## Worked example: minimum direct gap, electron affinity and ionisation energy of films with (111) faces

The values in the table are not measured but calculated: minimum direct gap, electron affinity and ionisation energy for 12 films with (111) faces, obtained with r2SCAN in GPAW. A relaxation with PBEsol preceded these calculations and provided the crystal structures.

| crystal | crystal structure | film | minimum direct gap (eV) | electron affinity (eV) | ionisation energy (eV) |
|---|---|---|---|---|---|
| Li8Ag2O5(111) | – | 13 Å, Ag at the surface | 0.27 | 4.3 | 4.6 |
| LaB6(111) | Pm-3m | 4.8 Å | 0.46 | 3.8 | 4.1 |
| Ge(111) | diamond | 9.9 Å, H-capped | 0.77 | 3.9 | 4.6 |
| Li3As(111) | Cu3Au type | 4.5 Å | 1.03 | 4.0 | 4.2 |
| Mg2Sn(111) | antifluorite | 15.6 Å | 1.42 | 2.9 | 3.4 |
| Si4Br(111) | – | 13 Å, H-capped, Br at the surface | 1.90 | 4.5 | 5.5 |
| Si4Cl(111) | – | 13 Å, H-capped, Cl at the surface | 1.93 | 4.8 | 5.9 |
| Si4H(111) | – | 13 Å, H-capped, H at the surface | 2.08 | 3.7 | 4.9 |
| Si(111) | diamond | 6.3 Å, H-capped | 2.36 | 3.4 | 5.1 |
| Li2O(111) | antifluorite | 15.9 Å | 3.44 | 0.7 | 4.1 |
| Cs2HfCl6(111) | Fm-3m | 11.9 Å | 4.76 | 2.4 | 7.2 |
| PbF2(111) | fluorite | 6.8 Å | 5.13 | 1.8 | 6.7 |

If we order the crystals by electron affinity, the minimum direct gap mostly falls along the list. Not every pair follows this. Although Si4Cl(111) has a larger electron affinity than LaB6(111) (4.8 eV against 3.8 eV), its minimum direct gap is larger (1.93 eV against 0.46 eV). The minimum direct gap ranges from 0.27 eV for Li8Ag2O5(111) up to 5.13 eV for PbF2(111).